The table below lists the change in volume per atom, substitution energy and distance to the site's neighbours of 9 point defects in crystals that contain niobium, all calculated with PBEsol in Quantum ESPRESSO.

| crystal | crystal structure | defect | change in volume (%) | substitution energy (eV) | mean distance to neighbours (Å) |
|---|---|---|---|---|---|
| TaNbP2 | Imm2 | Ti-doped, cell of 36 atoms | −0.1 | −0.3 | 2.50 |
| NbMnO4 | Cmmm | W-doped, cell of 36 atoms | −0.3 | 2.1 | 1.94 |
| Nb2N | P-31m | S-doped, cell of 27 atoms | 3.4 | 2.7 | 2.30 |
| NbSiC2 | P3m1 | In-doped, cell of 36 atoms | 0.7 | 1.4 | 2.19 |
| Nb3Ge | Pm-3n | Al-doped, cell of 32 atoms | 0.3 | 0.6 | 2.87 |
| TaNbC2 | P3m1 | Zr-doped, cell of 48 atoms | 0.6 | −0.6 | 2.27 |
| K3Ta2NbO9 | P4/mmm | Cl-doped, cell of 60 atoms | 1.9 | 3.0 | 2.40 |
| Nb4C3 | R-3m | B-doped, cell of 28 atoms | 0.5 | 0.4 | 2.26 |
| NbSF2 | P4/mmm | Sc-doped, cell of 32 atoms | 0.4 | −3.6 | 2.05 |

The largest distance to the site's neighbours in the table belongs to Al-doped Nb3Ge (2.87 Å), and the smallest to W-doped NbMnO4 (1.94 Å). The change in volume per atom does not follow the distance to the site's neighbours in any recognizable way across these crystals. The crystals S-doped Nb2N and Zr-doped TaNbC2 have nearly the same distance to the site's neighbours, 2.30 Å and 2.27 Å, yet their changes in volume per atom differ clearly, at 3.4 % and 0.6 %.